# Crystals of two elements: density, Poisson's ratio, longitudinal speed of sound and Debye temperature

Below are density, Poisson's ratio, longitudinal speed of sound and Debye temperature for 12 crystals of two elements. The values come from PET-OMat-S calculations run in UPET.

```
crystal     structure  density (g/cm³)  Poisson's ratio  longitudinal speed of sound (km/s)  elastic Debye temperature (K)
RuP2             Pnnm              6.1            0.212                               7.763                            630
ZrO2         I4_1/amd              4.7            0.384                               7.018                            420
MnMo        CsCl type              9.4            0.380                               5.327                            332
FeRu             R-3m             10.1            0.197                               5.048                            434
Ti2Ni    antifluorite              5.1            0.456                               5.024                            190
CoW7            Im-3m             17.9            0.306                               4.941                            348
Ta7Ni6           R-3m             14.3            0.308                               4.733                            340
PtIr7            Fmm2             21.7            0.361                               4.558                            290
Ta6W             Fmmm             16.8            0.400                               3.881                            204
ThRu2     cubic Laves             12.8            0.480                               3.674                             92
InAs             Pa-3              5.8            0.276                               3.666                            226
Th3Na      Cu3Au type              9.3            0.286                               2.816                            161
```

- 630 K for RuP2 is the highest Debye temperature listed. The lowest is 92 K, for ThRu2.
- Debye temperature and longitudinal speed of sound tend to rise together. A higher Debye temperature usually comes with a higher longitudinal speed of sound.
- The tendency does not always hold. For PtIr7, the Debye temperature is higher than for Ti2Ni (290 K against 190 K), and still its longitudinal speed of sound is lower (4.558 km/s against 5.024 km/s).